## Films with (010) faces and their mean nearest-neighbour distance, work function and surface energy

This table lists mean nearest-neighbour distance, work function and surface energy for 11 films with (010) faces, all calculated with PBE in VASP 6.6.1.

| crystal | crystal structure | film | mean nearest-neighbour distance (Å) | work function (eV) | surface energy (J/m²) |
|---|---|---|---|---|---|
| In2Cu(010) | C2/m | 3.5 Å | 2.616 | 3.843 | 0.51 |
| HfTaSi(010) | Amm2 | 3.5 Å | 2.641 | 3.844 | 2.02 |
| BiSb(010) | P2_1/m | 8.9 Å | 2.951 | 4.106 | 0.30 |
| Al2Ni(010) | P2_1/m | 4.2 Å | 2.501 | 4.410 | 1.38 |
| VMo4(010) | Fmmm | 4.4 Å | 2.525 | 4.450 | 2.72 |
| VNi2(010) | Immm | 3.6 Å | 2.424 | 4.656 | 2.77 |
| Pd5PtSi3(010) | Amm2 | 16.8 Å | 2.442 | 4.659 | 1.38 |
| Nb2WMo2(010) | Fmm2 | 6.8 Å | 2.730 | 4.675 | 2.71 |
| TaW2Mo2(010) | Fmm2 | 9.1 Å | 2.712 | 4.681 | 2.90 |
| NbWMo(010) | Fmm2 | 6.8 Å | 2.734 | 4.690 | 2.87 |
| TaWMo(010) | Fmm2 | 6.9 Å | 2.736 | 4.726 | 2.90 |

In most cases, a crystal with a larger work function also has a higher surface energy. Pd5PtSi3(010) and VMo4(010) don't follow the trend. The work function of Pd5PtSi3(010) is 4.659 eV, that of VMo4(010) 4.450 eV, yet Pd5PtSi3(010) has the lower surface energy: 1.38 J/m² against 2.72 J/m².

There's a further exception with VNi2(010) and Nb2WMo2(010). The work function of Nb2WMo2(010) (4.675 eV) is larger than that of VNi2(010) (4.656 eV), and yet the surface energy of Nb2WMo2(010), 2.71 J/m², is lower than that of VNi2(010), 2.77 J/m². Take the 4 crystals that contain tungsten: mean work function 4.693 eV. The others: mean work function 4.281 eV. The largest work function in the table belongs to TaWMo(010), at 4.726 eV, and the smallest to In2Cu(010), at 3.843 eV. If you only looked at work function, you'd call VNi2(010) (4.656 eV) and Pd5PtSi3(010) (4.659 eV) alike. Their surface energy of 2.77 J/m² and 1.38 J/m² says otherwise.